## Computed longitudinal speed of sound, shear modulus and volume per atom for a set of crystals of space group Pmn2_1

This data set lists the longitudinal speed of sound, shear modulus and volume per atom of 14 crystals of space group Pmn2_1, all calculated with PET-OMat-S in UPET 0.3.1.

```
crystal      longitudinal speed of sound (km/s)  shear modulus (GPa)  volume per atom (Å³)
Fe4Co2SiGe                                  6.5                   92                 11.37
TiNbO4                                      8.2                   95                 11.50
Li2AlGaO4                                   7.0                   53                 10.64
Ni4SiGe3                                    5.3                   54                 13.27
In6FeOs                                     4.0                   45                 22.37
TiWO5                                       6.6                   60                 13.57
Mg3Zn3Se4S2                                 4.7                   22                 23.99
CuAgAs2S2                                   4.0                   18                 21.75
AlNi2As                                     5.2                   41                 13.42
IrGeP                                       5.4                  100                 16.25
GaBPN                                       8.4                  117                 11.90
Sr2Ca2GeSn                                  3.8                   19                 33.20
FeCoB2                                      8.0                  140                  7.86
TiTaO4                                      6.5                   84                 11.48
```

As a rule, though not without exceptions, the crystals whose shear modulus is higher are also those whose longitudinal speed of sound is higher. Set against Li2AlGaO4, IrGeP breaks the pattern: with 100 GPa its shear modulus is higher than the 53 GPa of Li2AlGaO4, but with 5.4 km/s its longitudinal speed of sound is lower than the 7.0 km/s of Li2AlGaO4. Among the crystals listed, the highest shear modulus belongs to FeCoB2 (140 GPa) and the lowest shear modulus to CuAgAs2S2 (18 GPa). Whether every crystal in this set can be made is not something these calculations reveal, and some of the structures exist only on paper.